Comparing lattice parameter c and elastic constant C11 in crystals of the CdI2 type

Here we have 13 crystals of the CdI2 type, and for each one the table lists the lattice parameter c and elastic constant C11, all calculated with PET-OMAD-S in UPET 0.3.1.

| crystal | c (Å) | C11 (GPa) |
|---|---|---|
| SrPb2 | 4.939 | 55.8 |
| BaGe2 | 5.283 | 84.6 |
| SrGe2 | 5.072 | 88.7 |
| CaGe2 | 4.868 | 101.5 |
| CaSi2 | 4.777 | 121.5 |
| Ag2F | 5.734 | 127.6 |
| PdTe2 | 4.916 | 131.0 |
| LiAg2 | 6.832 | 134.4 |
| Ta2Nb | 2.865 | 205.2 |
| V2B | 4.502 | 336.8 |
| Ta2C | 4.901 | 422.5 |
| NbRe2 | 2.734 | 430.3 |
| IrRu2 | 6.566 | 670.5 |

If we look down the elastic constant C11 column, IrRu2 has the highest elastic constant C11, 670.5 GPa, while SrPb2 has the lowest elastic constant C11, 55.8 GPa. There is no obvious connection in this table between the elastic constant C11 of a crystal and its lattice parameter c. Split the table into the 3 crystals that contain germanium and the others, and the mean elastic constant C11 is 91.6 GPa for the first group and 263.6 GPa for the second.